Each of the 16 films with (001) faces below appears with its surface energy and mean nearest-neighbour distance, computed with rigid-ion Morse in LAMMPS 22 Jul 2025.

```json
[
  {"crystal": "ZrO2(001)", "crystal structure": "P4_2/mnm", "film": "8.2 Å", "surface energy (J/m²)": 3.005, "mean nearest-neighbour distance (Å)": 2.04},
  {"crystal": "Al2O3(001)", "crystal structure": "C2/m", "film": "21.7 Å", "surface energy (J/m²)": 2.475, "mean nearest-neighbour distance (Å)": 1.73},
  {"crystal": "SnO2(001)", "crystal structure": "Pa-3", "film": "10.3 Å", "surface energy (J/m²)": 2.296, "mean nearest-neighbour distance (Å)": 2.02},
  {"crystal": "Mg4ZnO5(001)", "crystal structure": "Immm", "film": "15.1 Å", "surface energy (J/m²)": 2.036, "mean nearest-neighbour distance (Å)": 2.08},
  {"crystal": "Mg3Zn2O5(001)", "crystal structure": "Immm", "film": "22.5 Å", "surface energy (J/m²)": 1.992, "mean nearest-neighbour distance (Å)": 2.08},
  {"crystal": "Mg2ZnO3(001)", "crystal structure": "Immm", "film": "9.0 Å", "surface energy (J/m²)": 1.989, "mean nearest-neighbour distance (Å)": 2.05},
  {"crystal": "ZnGeO3(001)", "crystal structure": "Pnma", "film": "10.0 Å", "surface energy (J/m²)": 1.914, "mean nearest-neighbour distance (Å)": 1.89},
  {"crystal": "SrZrO3(001)", "crystal structure": "Pnma", "film": "8.6 Å", "surface energy (J/m²)": 1.856, "mean nearest-neighbour distance (Å)": 2.15},
  {"crystal": "GeO2(001)", "crystal structure": "rutile", "film": "5.8 Å", "surface energy (J/m²)": 1.752, "mean nearest-neighbour distance (Å)": 1.73},
  {"crystal": "TiO2(001)", "crystal structure": "Pbcn", "film": "9.8 Å", "surface energy (J/m²)": 1.730, "mean nearest-neighbour distance (Å)": 1.88},
  {"crystal": "Sc2SnO5(001)", "crystal structure": "Cmcm", "film": "15.7 Å", "surface energy (J/m²)": 1.382, "mean nearest-neighbour distance (Å)": 2.01},
  {"crystal": "MgGeO3(001)", "crystal structure": "C2/m", "film": "22.9 Å", "surface energy (J/m²)": 1.343, "mean nearest-neighbour distance (Å)": 1.77},
  {"crystal": "ZrTiO4(001)", "crystal structure": "I4_1/a", "film": "7.8 Å", "surface energy (J/m²)": 1.253, "mean nearest-neighbour distance (Å)": 1.86},
  {"crystal": "MgO(001)", "crystal structure": "rock salt", "film": "12.7 Å", "surface energy (J/m²)": 1.109, "mean nearest-neighbour distance (Å)": 2.12},
  {"crystal": "ZnSnO3(001)", "crystal structure": "C2/m", "film": "17.4 Å", "surface energy (J/m²)": 1.066, "mean nearest-neighbour distance (Å)": 1.96},
  {"crystal": "GeSnO4(001)", "crystal structure": "I4_1/a", "film": "5.5 Å", "surface energy (J/m²)": 1.041, "mean nearest-neighbour distance (Å)": 1.79}
]
```

Among these crystals, the highest surface energy belongs to ZrO2(001), at 3.005 J/m², and the lowest to GeSnO4(001), at 1.041 J/m². Between mean nearest-neighbour distance and surface energy, the table shows no evident trend. For SnO2(001) and Sc2SnO5(001), the mean nearest-neighbour distance is nearly identical (2.02 Å, 2.01 Å), while the surface energy is 2.296 J/m² and 1.382 J/m² respectively.